The following table gives the density and volume per atom for 16 crystals of three elements. These values come from MACE-MPA-0 calculations carried out in MACE.

```
crystal      structure  density (g/cm³)  volume per atom (Å³)
RuWN             I-4m2             14.2                 11.68
Hf3TiN4           Pmmm             11.8                 11.23
LaRh3B2         P6/mmm              9.3                 13.93
Pb2TeSe           P2/m              7.9                 32.81
VMnAs           P4/nmm              7.4                 13.53
NbWSe4            Cmmm              7.2                 22.72
LiTaO3          P4/mbm              6.7                 11.66
PbCO3             Pnma              6.2                 14.36
Zr2Si3Ge          Amm2              5.5                 16.98
LiTaO3           Fd-3m              5.5                 14.19
TaSi5C6             Pm              4.8                 11.23
Ti2Si3Ge            C2              4.8                 14.53
Al5GaSb6          Pmm2              4.3                 29.89
V3Ga3N8            P-6              4.2                 13.34
LiZnP     half-Heusler              3.6                 15.88
ScBN2               Cm              3.6                  9.73
```

Of the crystals in the table, Pb2TeSe has the largest volume per atom (32.81 Å³) and ScBN2 the smallest volume per atom (9.73 Å³). No systematic trend connects the density with the volume per atom in the table. The density is obtained as mean atomic mass over volume per atom. For masses in u and volumes in Å³, the factor 1.6605 converts the result to g/cm³. Separating the 4 crystals that contain nitrogen from the rest gives a mean volume per atom of 11.50 Å³ for this group and 17.64 Å³ for the remainder.